**Calculated mean nearest-neighbour distance and surface energy of films with (110) faces**

The table below lists the mean nearest-neighbour distance and surface energy of 10 films with (110) faces, which I calculated with MEAM in LAMMPS.

```
crystal        crystal structure    film  mean nearest-neighbour distance (Å)  surface energy (J/m²)
AlN(110)               rock salt  11.5 Å                               2.0010                  2.698
TiN(110)               rock salt  10.3 Å                               2.0841                  2.469
Fe3Co2Ni(110)             P4/mmm   6.1 Å                               2.4306                  2.245
NiPt(110)                 P4/mmm   7.7 Å                               2.5850                  2.179
FePd(110)                 P4/mmm   7.7 Å                               2.6152                  2.062
Co3Pd(110)                  Pmmm   4.1 Å                               2.4381                  1.958
AlFe(110)              CsCl type   4.1 Å                               2.5705                  1.548
NiCu3(110)                  Pmmm   8.3 Å                               2.4877                  1.241
Al7Co(110)                  P2/m   7.2 Å                               2.6118                  0.795
Ca(110)                      fcc   9.8 Å                               3.8274                  0.472
```

I find the highest surface energy for AlN(110), at 2.698 J/m², and the lowest for Ca(110), at 0.472 J/m². On the whole, crystals with a larger mean nearest-neighbour distance have a lower surface energy, though the rule is not strict. Not every pair fits. For FePd(110) and NiCu3(110) the mean nearest-neighbour distance is 2.6152 Å and 2.4877 Å, the surface energy 2.062 J/m² and 1.241 J/m², so FePd(110) has the higher surface energy in spite of its larger mean nearest-neighbour distance. Another exception I want to point out is NiPt(110) against Co3Pd(110): NiPt(110) has the larger mean nearest-neighbour distance (2.5850 Å versus 2.4381 Å), but its surface energy of 2.179 J/m² is higher than the 1.958 J/m² of Co3Pd(110). A near match in mean nearest-neighbour distance, 2.6152 Å for FePd(110) and 2.6118 Å for Al7Co(110), does not carry over to the surface energy, which is 2.062 J/m² and 0.795 J/m².